**The density and volume per atom of crystals of space group P4/mmm**

For 6 crystals of space group P4/mmm, the following table gives the density and volume per atom as calculated with r2SCAN in VASP. We did not calculate the mean atomic mass. It is simply worked out from the chemical formula.

\begin{tabular}{lrrr}
\hline
crystal & mean atomic mass (u) & density (g/cm³) & volume per atom (Å³) \\
\hline
FeSi2 & 37 & 5.05 & 12.28 \\
TaSb & 151 & 12.78 & 19.67 \\
TaRu & 141 & 14.86 & 15.76 \\
ZnPt & 130 & 15.22 & 14.21 \\
B & 11 & 2.03 & 8.86 \\
AgAu & 152 & 14.55 & 17.40 \\
\hline
\end{tabular}

Of all the crystals in the table, TaSb has the largest volume per atom at 19.67 Å³, while B has the smallest volume per atom at 8.86 Å³. If you sort the crystals by volume per atom, the mean atomic mass generally climbs along with it, if not at every single step. TaSb goes against this: its volume per atom is larger than that of AgAu (19.67 Å³ against 17.40 Å³), yet its mean atomic mass is lower (151 u against 152 u).